### Crystals that contain arsenic: volume per atom and density from calculation

VASP calculations at the PBEsol level supplied the volume per atom and density of the 9 crystals that contain arsenic collected here. Whether every crystal here can actually be made is a question these calculations cannot answer, and some are known only on paper.

| crystal | structure | volume per atom (Å³) | density (g/cm³) |
|---|---|---|---|
| Al2GaIn3Sb3As3 | Cm | 28.57 | 5.13 |
| Mg3SbAs | Pmm2 | 26.23 | 3.41 |
| Mg2GeSnAs4 | I-4 | 26.09 | 4.29 |
| Al5InAs2P4 | P1 | 21.96 | 3.30 |
| YAlInAs3 | I4mm | 21.79 | 5.78 |
| Ta2As3 | C2/m | 18.51 | 10.53 |
| TaNb3AsP3 | Pmm2 | 15.91 | 8.19 |
| Fe4Sb3AsS4 | P1 | 15.49 | 7.07 |
| Ti4MoAs4C | P3m1 | 14.94 | 6.66 |

A higher density generally goes with a smaller volume per atom here, although individual crystals may not follow it. The rule does not hold for every pair. Al2GaIn3Sb3As3 has a higher density than Al5InAs2P4 (5.13 g/cm³ against 3.30 g/cm³), yet a larger volume per atom (28.57 Å³ against 21.96 Å³). Density is mean atomic mass over volume per atom. For Al2GaIn3Sb3As3 the mass term wins: its atoms average 88.18 u against 43.62 u for Al5InAs2P4, which more than makes up for its larger volume per atom and makes it the denser of the two. Al5InAs2P4 has the lowest density in the set, 3.30 g/cm³, while that of Ta2As3 is the highest, at 10.53 g/cm³.